Calculations with PBE in GPAW 26.7.0 were carried out for 7 films that contain silicon. The table lists the resulting minimum direct gap and surface energy relative to the bulk and H2.

```
crystal          crystal structure              film  minimum direct gap (eV)  surface energy against bulk and H2 (J/m²)
SiC(10-10)                wurtzite  13.4 Å, H-capped                    2.919                                      -0.06
Si3Ge2Sn(11-20)               P3m1   4.1 Å, H-capped                    2.037                                       0.17
SiGe3(11-20)                  P3m1   8.0 Å, H-capped                    1.631                                       0.29
SiGe5(11-20)                  P3m1   6.1 Å, H-capped                    1.520                                       0.29
Si3Ge(11-20)                   R3m   5.9 Å, H-capped                    1.498                                       0.17
SiSn(11-20)                   P3m1   6.4 Å, H-capped                    1.346                                       0.12
SiGe(110)              zinc blende  17.8 Å, H-capped                    0.886                                       0.24
```

No clear relation between the surface energy relative to the bulk and H2 and the minimum direct gap was found in this table. The upper end of the minimum direct gap range was 2.919 eV, for SiC(10-10). The lower end was 0.886 eV, for SiGe(110).